Here are electron affinity, ionisation energy and energy above the bulk for 10 sheets that contain selenium. All values come from PBE+D3(BJ) calculations run in Quantum ESPRESSO.

```json
[
  {"crystal": "GaSe", "form": "3 layers", "electron affinity (eV)": 4.04, "ionisation energy (eV)": 5.3, "energy above the bulk (J/m²)": 0.31},
  {"crystal": "GeSn3Se8", "form": "2 layers", "electron affinity (eV)": 5.54, "ionisation energy (eV)": 5.8, "energy above the bulk (J/m²)": 0.41},
  {"crystal": "Bi4Te2Se3S", "form": "single layer", "electron affinity (eV)": 4.73, "ionisation energy (eV)": 5.6, "energy above the bulk (J/m²)": 0.40},
  {"crystal": "Bi2Sb2Te5Se", "form": "single layer", "electron affinity (eV)": 4.36, "ionisation energy (eV)": 5.1, "energy above the bulk (J/m²)": 0.46},
  {"crystal": "Sn3Se2S4", "form": "single layer", "electron affinity (eV)": 5.22, "ionisation energy (eV)": 6.1, "energy above the bulk (J/m²)": 0.33},
  {"crystal": "Sb4Se3S3", "form": "single layer", "electron affinity (eV)": 4.93, "ionisation energy (eV)": 5.5, "energy above the bulk (J/m²)": 0.38},
  {"crystal": "Sb4Te3Se3", "form": "single layer", "electron affinity (eV)": 4.08, "ionisation energy (eV)": 4.4, "energy above the bulk (J/m²)": 0.60},
  {"crystal": "MgSe3N", "form": "single layer", "electron affinity (eV)": 5.33, "ionisation energy (eV)": 5.4, "energy above the bulk (J/m²)": 0.45},
  {"crystal": "Sb4Te5Se", "form": "2 layers", "electron affinity (eV)": 4.32, "ionisation energy (eV)": 4.7, "energy above the bulk (J/m²)": 0.46},
  {"crystal": "P2Se3", "form": "2 layers", "electron affinity (eV)": 3.69, "ionisation energy (eV)": 5.3, "energy above the bulk (J/m²)": 0.41}
]
```

On the whole, crystals with a higher ionisation energy have a lower energy above the bulk, though not every pair follows this. GeSn3Se8 and GaSe don't fit this. The ionisation energy of GeSn3Se8 is higher (5.8 eV vs. 5.3 eV), but its energy above the bulk of 0.41 J/m² is higher than the 0.31 J/m² of GaSe. The 4 crystals that contain tellurium have a mean energy above the bulk of 0.48 J/m². For the others the mean is 0.38 J/m².